Here 11 films with (110) faces are set out with their surface energy, work function and mean nearest-neighbour distance. None of these figures is measured: each was computed with PBE in VASP 6.6.1.

| crystal | crystal structure | film | surface energy (J/m²) | work function (eV) | mean nearest-neighbour distance (Å) |
|---|---|---|---|---|---|
| Al2Ru(110) | I4/mmm | 8.9 Å | 1.7 | 4.427 | 2.5666 |
| ScRu(110) | CsCl type | 13.6 Å | 1.8 | 4.119 | 2.7501 |
| FeNi(110) | P4/mmm | 8.9 Å | 2.3 | 4.559 | 2.4796 |
| TaCoSb(110) | half-Heusler | 10.5 Å | 1.0 | 4.356 | 2.5059 |
| ZrHfN2(110) | P4/mmm | 6.9 Å | 1.4 | 2.261 | 2.2188 |
| AlNi(110) | CsCl type | 6.1 Å | 1.6 | 4.723 | 2.4630 |
| TaC(110) | rock salt | 14.3 Å | 3.2 | 4.069 | 2.1887 |
| W(110) | bcc | 4.5 Å | 3.1 | 4.551 | 2.6150 |
| Ta(110) | bcc | 13.9 Å | 2.3 | 4.735 | 2.8167 |
| TaP(110) | I4_1md | 4.7 Å | 2.0 | 4.567 | 2.4968 |
| CaB6(110) | Pm-3m | 8.8 Å | 2.9 | 5.092 | 1.8543 |

At one end of the range of mean nearest-neighbour distances stands Ta(110), with 2.8167 Å. At the other end is CaB6(110), with 1.8543 Å. In this table there is no clear relation between the mean nearest-neighbour distance and the surface energy. A near match in mean nearest-neighbour distance between TaCoSb(110) and TaP(110) (2.5059 Å against 2.4968 Å) does not carry over to the surface energy, which is 1.0 J/m² for TaCoSb(110) and 2.0 J/m² for TaP(110).